## Calculated lattice thermal conductivity at 300 K and mean nearest-neighbour distance for crystals of two elements

For 7 crystals of two elements, lattice thermal conductivity at 300 K and mean nearest-neighbour distance were computed at the r2SCAN level with VASP 6.6.1, as listed below.

```
crystal     structure  lattice thermal conductivity at 300 K (W/(m K))  mean nearest-neighbour distance (Å)
MoN2         P6_3/mmc                                           119.18                               1.6174
MgO2             Pa-3                                            39.82                               1.6893
Na2O           rutile                                             7.76                               2.2790
Si7Ge              R3                                            21.81                               2.3552
Si7Sn              R3                                            14.72                               2.3711
NaCl        rock salt                                             6.56                               2.8076
Rb2Se    antifluorite                                             2.11                               3.4867
```

Crystals with a higher lattice thermal conductivity at 300 K mostly have a smaller mean nearest-neighbour distance. Si7Ge and Na2O go against this: Si7Ge has the higher lattice thermal conductivity at 300 K (21.81 W/(m K) against 7.76 W/(m K)), yet its mean nearest-neighbour distance is larger, 2.3552 Å against 2.2790 Å. The lattice thermal conductivity at 300 K ranges from 2.11 W/(m K) for Rb2Se to 119.18 W/(m K) for MoN2.